A look at the density of states near the Fermi level and work function of films that contain phosphorus

For this comparison I took 18 films that contain phosphorus and calculated their density of states near the Fermi level and work function with LDA, using GPAW 26.7.0. The atomic positions and cells had been relaxed with PBEsol before I ran these calculations.

\begin{tabular}{lrrrr}
\hline
crystal & crystal structure & film & DOS within 0.2 eV of the Fermi level (states/eV per atom) & work function (eV) \\
\hline
WP(11-20) & WC type & 4.8 Å & 0.3 & 4.762 \\
NiSi2SbP2(010) & – & 11 Å, Sb at the surface & 0.4 & 4.733 \\
Ta6Nb3P2N7(10-10) & – & 14 Å, P at the surface & 0.4 & 5.110 \\
Nb2AsP(010) & Imm2 & 6.8 Å & 0.6 & 4.850 \\
NiSi2P3(010) & – & 11 Å, P at the surface & 0.4 & 5.693 \\
Ca2P(10-11) & R-3m & 14.2 Å & 0.6 & 2.820 \\
BaCu2AsP(101) & – & 8 Å, P at the surface & 0.4 & 4.545 \\
MoP2(100) & Cmc2\_1 & 9.4 Å & 0.6 & 4.686 \\
Ta2AsP(100) & Imm2 & 10.1 Å & 0.5 & 4.912 \\
RuP(100) & Pnma & 11.0 Å & 0.7 & 5.205 \\
Ca2SiGeB2P2(100) & – & 8 Å, Si at the surface & 0.3 & 3.974 \\
MoP4(001) & C2/c & 10.8 Å & 0.3 & 5.100 \\
CaGeBP(100) & – & 8 Å, Ge at the surface & 0.3 & 3.931 \\
BaRu2AsP(101) & – & 8 Å, P at the surface & 0.8 & 4.296 \\
In2AsP(11-20) & R-3m & 5.9 Å & 0.8 & 4.763 \\
MoP(10-10) & NiAs type & 11.1 Å & 0.5 & 5.005 \\
Hf2AsP(11-20) & P6\_3/mmc & 9.2 Å & 0.5 & 4.247 \\
CdGeAsP(11-20) & R3m & 6.2 Å & 0.3 & 5.197 \\
\hline
\end{tabular}

If I sort the table by work function, NiSi2P3(010) comes out on top at 5.693 eV and Ca2P(10-11) at the bottom at 2.820 eV. There is no obvious pattern connecting the density of states near the Fermi level with the work function in this set. The 3 crystals that contain calcium have a mean work function of 3.575 eV, the others one of 4.874 eV.